Calculations with PBEsol in VASP yield the ionisation energy, electron affinity and band gap of 11 sheets that contain antimony, which the table collects. Before these calculations, the structures were relaxed with PBE.

```
crystal        ionisation energy (eV)  electron affinity (eV)  band gap (eV)
BiSb3Te6                          4.5                    4.01           0.54
GeSnSb4Te8                        4.8                    4.34           0.47
Sb2Te2S                           5.1                    4.41           0.67
InSbTe2Se                         5.1                    4.98           0.53
GaBi2SbTe6                        5.1                    4.82           0.31
Sb2TeSe2                          5.6                    4.87           0.70
BiSb5Te3Se6                       5.6                    4.87           0.73
BiSb3Te2Se4                       5.6                    4.87           0.76
BiSbTeSe2                         5.7                    4.90           0.79
Bi4Sb2Te3Se6                      5.7                    4.92           0.82
BiSb3Te2Se2S2                     5.8                    4.91           0.89
```

In most cases, where the band gap is larger, the ionisation energy is higher too. BiSb3Te6 and GaBi2SbTe6 depart from this pattern. The band gap is larger for BiSb3Te6 (0.54 eV) than for GaBi2SbTe6 (0.31 eV), yet the ionisation energy of BiSb3Te6, at 4.5 eV, is lower than the 5.1 eV found for GaBi2SbTe6. Averaged over the 7 crystals that contain selenium, the band gap is 0.75 eV. Over the remaining crystals it is 0.50 eV.